Calculations with PBE, performed in VASP, provide the effective electron mass, effective hole mass and minimum optical phonon frequency of the 10 crystals that contain sulfur tabulated below.

| crystal | structure | electron mass (mₑ) | hole mass (mₑ) | min. optical phonon at Γ (cm⁻¹) |
|---|---|---|---|---|
| Cd5Te2SeS2 | I-4m2 | 0.1 | 0.2 | 28.19 |
| Zn6Te2Se3S | P3m1 | 0.1 | 0.2 | 20.61 |
| Zn4CdSe4S | R3m | 0.1 | 0.3 | 30.04 |
| Zn2CdHgS4 | Cm | 0.1 | 0.3 | 30.86 |
| Zn2Cd2SeS3 | Pm | 0.1 | 0.3 | 34.45 |
| Zn4SeS3 | P3m1 | 0.1 | 0.4 | 45.51 |
| Pb5Te4S | I4/mmm | 0.2 | 0.1 | -89.71 |
| LiBS2 | I-42d | 0.4 | 0.5 | 158.58 |
| RbLuS2 | R-3m | 0.5 | 0.5 | 67.10 |
| PtSn3S8 | R-3m | 0.5 | 1.5 | 67.01 |

Of all crystals listed, LiBS2 shows the highest minimum optical phonon frequency (158.58 cm⁻¹). At the other end of the range stands Pb5Te4S, with -89.71 cm⁻¹. Ordering the crystals by minimum optical phonon frequency shows that the effective hole mass mostly follows. Those with a higher minimum optical phonon frequency usually have a larger effective hole mass.

A counterexample is provided by LiBS2 and PtSn3S8. The former has the higher minimum optical phonon frequency, 158.58 cm⁻¹ as opposed to 67.01 cm⁻¹, but the smaller effective hole mass, 0.5 mₑ as opposed to 1.5 mₑ. Separating out the 3 crystals that contain tellurium gives a mean minimum optical phonon frequency of -13.64 cm⁻¹ for this subset and 61.94 cm⁻¹ for the others. Although the minimum optical phonon frequency of RbLuS2 (67.10 cm⁻¹) is close to that of PtSn3S8 (67.01 cm⁻¹), the two differ clearly in effective hole mass, with 0.5 mₑ against 1.5 mₑ. By convention, imaginary phonon frequencies appear in the table with a negative sign. A structure exhibiting one or more of them is not stable in its present form.